## Calculated surface energy and density of states near the Fermi level of films that contain nickel

This table gives calculated values, not measured ones: the surface energy and density of states near the Fermi level of 12 films that contain nickel, obtained with PBEsol in the unnamed plane-wave code.

| crystal | crystal structure | film | surface energy (J/m²) | DOS within 0.2 eV of the Fermi level (states/eV per atom) |
|---|---|---|---|---|
| TiNi4Mo(110) | C2/m | 7.5 Å | 2.9 | 0.933 |
| CrNi3(11-20) | P-6m2 | 3.7 Å | 2.8 | 1.637 |
| AlNi3(311) | Cu3Au type | 5.3 Å | 2.7 | 1.155 |
| ZrNi2Si2(100) | I4/mmm | 9.3 Å | 2.5 | 0.723 |
| Ta2Ni3(110) | P4/nmm | 6.6 Å | 2.5 | 0.674 |
| TiGaNi(10-10) | P-62m | 17.4 Å | 2.4 | 0.768 |
| Ni2Cu3(10-11) | R-3m | 6.4 Å | 2.3 | 0.999 |
| Ni2Pd4Si3(010) | Amm2 | 10.6 Å | 2.1 | 0.305 |
| Al2NiPt(100) | P2_1 | 9.5 Å | 1.8 | 0.334 |
| TiNiSi4(11-20) | R-3m | 5.5 Å | 1.7 | 0.590 |
| Ni2SiGe(001) | P2_1 | 4.6 Å | 0.9 | 0.422 |
| NiIrSn4(101) | P4/mmm | 14.5 Å | 0.8 | 0.335 |

NiIrSn4(101) marks the lower end of the surface energy values with 0.8 J/m², and TiNi4Mo(110) the upper end with 2.9 J/m². The table shows a tendency for the surface energy to increase along with the density of states near the Fermi level. The tendency does not hold between Ni2SiGe(001) and Ni2Pd4Si3(010): the density of states near the Fermi level is 0.422 states/eV per atom for Ni2SiGe(001) and 0.305 states/eV per atom for Ni2Pd4Si3(010), but the surface energy is 0.9 J/m² for Ni2SiGe(001) and 2.1 J/m² for Ni2Pd4Si3(010), so Ni2SiGe(001) has the lower surface energy. A close match in density of states near the Fermi level (0.334 states/eV per atom for Al2NiPt(100), 0.335 states/eV per atom for NiIrSn4(101)) comes with a clear difference in surface energy (1.8 J/m² for Al2NiPt(100), 0.8 J/m² for NiIrSn4(101)).